Crystals with the rock-salt structure that contain sulfur: band gap, density and lattice parameter a

For 8 crystals with the rock-salt structure that contain sulfur, the table gives the band gap, density and lattice parameter a that GPAW 26.7.0 yields at the r2SCAN+D3(BJ) level.

```
crystal  band gap (eV)  density (g/cm³)  a (Å)
BaS              2.501             4.27  6.411
AsS              0.000             4.82  5.284
HgS              0.000             9.27  5.503
SrS              2.916             3.66  6.012
CaS              2.796             2.63  5.671
CuS              0.000             5.60  4.840
CdS              0.721             6.03  5.420
LaS              0.000             5.64  5.859
```

Where the band gap is larger, the density is usually lower. One exception involves CdS and AsS. The band gap of CdS is larger (0.721 eV against 0.000 eV), but its density is higher (6.03 g/cm³ against 4.82 g/cm³). The series CaS 2.796 eV, SrS 2.916 eV, BaS 2.501 eV shows no steady trend in the band gap down the group.